**Minimum direct gaps for crystals that contain oxygen**

We calculated the minimum direct gaps for 8 crystals that contain oxygen with HSE06+D3(BJ) in the unnamed plane-wave code, and the results are listed below. Keep in mind that the structures were first relaxed with LDA, and only then were the values calculated with another method. The mean atomic mass in the table is not a result of the calculations. It follows directly from the chemical formula.

| crystal | mean atomic mass (u) | minimum direct gap (eV) |
|---|---|---|
| ZrHfO4 (P-4m2) | 55.6 | 6.1 |
| ScAgO2 (P3m1) | 46.2 | 2.0 |
| LuNbSiGeO8 (I-4m2) | 41.4 | 4.9 |
| LaNbSiGeO8 (I-4m2) | 38.4 | 4.3 |
| YNbSiGeO8 (I-4m2) | 34.2 | 4.9 |
| ScNbSiGeO8 (I-4m2) | 30.5 | 5.2 |
| NbAlSiGeO8 (I-4m2) | 29.0 | 5.5 |
| Sc2ZnSiO6 (I4/m) | 27.9 | 4.1 |

Knowing the mean atomic mass of a crystal here does not tell you much about its minimum direct gap. Of all the crystals in the table, ZrHfO4 has the largest minimum direct gap, 6.1 eV, and ScAgO2 has the smallest, 2.0 eV. The 3 crystals that contain scandium have a mean minimum direct gap of 3.8 eV. For the others, the mean is 5.1 eV. Look at the series ScNbSiGeO8 5.2 eV, YNbSiGeO8 4.9 eV, LaNbSiGeO8 4.3 eV. Only one element is swapped, each time for the next one down its group, and the minimum direct gap goes down every time.